Defect formation energy, outward shift of the neighbours and maximum shift of a host atom computed for a set of titanium vacancies

Each of the 8 titanium vacancies in the table was calculated with r2SCAN in the unnamed code, and the table gives the resulting defect formation energy, outward shift of the neighbours and maximum shift of a host atom.

| crystal | crystal structure | defect | defect formation energy (eV) | mean outward shift of neighbours (Å) | max. shift of a host atom (Å) |
|---|---|---|---|---|---|
| TiPtSi | Pnma | Ti vacancy, cell of 23 atoms | 3.114 | -0.02 | 0.117 |
| ThTiB4 | Cmmm | Ti vacancy, cell of 23 atoms | 4.045 | 0.04 | 0.149 |
| Ti2C | Fd-3m | Ti vacancy, cell of 23 atoms | 3.835 | 0.08 | 0.081 |
| Zr2HfTi2N5 | Cm | Ti vacancy (site 1 of 2), cell of 29 atoms | 2.221 | 0.13 | 0.165 |
| ZrHf2TiC2N2 | P4/mmm | Ti vacancy, cell of 31 atoms | 4.148 | 0.15 | 0.163 |
| TiO2 | P4_2/mnm | Ti vacancy, cell of 47 atoms | 6.115 | 0.18 | 0.436 |
| Sc3TiN4 | Pm-3m | Ti vacancy, cell of 31 atoms | 4.165 | 0.22 | 0.223 |
| ZrTiSe4 | Pmmn | Ti vacancy, cell of 23 atoms | 4.542 | 0.25 | 0.741 |

The highest defect formation energy in the table belongs to the Ti vacancy in TiO2 (6.115 eV), the lowest to the Ti vacancy in Zr2HfTi2N5 (2.221 eV). There is a general tendency for a larger outward shift of the neighbours to go with a higher defect formation energy. A departure from this pattern is seen for the Ti vacancy in Zr2HfTi2N5 and the Ti vacancy in ThTiB4. Their outward shifts of the neighbours are 0.13 Å and 0.04 Å, so the Ti vacancy in Zr2HfTi2N5 has the larger outward shift of the neighbours, but the defect formation energies are 2.221 eV and 4.045 eV, so the defect formation energy of the Ti vacancy in Zr2HfTi2N5 is lower. Each defect is treated as neutral, and its energy is taken for atoms exchanged with the pure elements.